## Results for crystals that contain nitrogen: band gap, density and mean nearest-neighbour distance

Listed below are the band gap, density and mean nearest-neighbour distance of 7 crystals that contain nitrogen, each computed at the LDA level with CP2K.

| crystal | structure | band gap (eV) | density (g/cm³) | mean nearest-neighbour distance (Å) |
|---|---|---|---|---|
| GaB2N3 | C2/m | 2.09 | 3.6 | 1.49 |
| AlB4PN4 | Cm | 0.43 | 2.3 | 1.49 |
| AlGaBN3 | P3m1 | 2.78 | 4.6 | 1.72 |
| AlN | wurtzite | 4.58 | 3.4 | 1.87 |
| Ga4InSbN4 | R3m | 0.00 | 6.4 | 2.03 |
| Mn2AsN | P-6m2 | 0.00 | 8.2 | 2.10 |
| Zr2Ti3N5 | C2/m | 0.00 | 6.5 | 2.11 |

On the whole, the density and the mean nearest-neighbour distance rose together: crystals whose density was higher mostly also had a larger mean nearest-neighbour distance. An exception was GaB2N3, whose density of 3.6 g/cm³ exceeded the 3.4 g/cm³ of AlN, while its mean nearest-neighbour distance of 1.49 Å was smaller than the 1.87 Å of AlN.

LDA usually gives volumes slightly smaller than measured, and so densities slightly too high.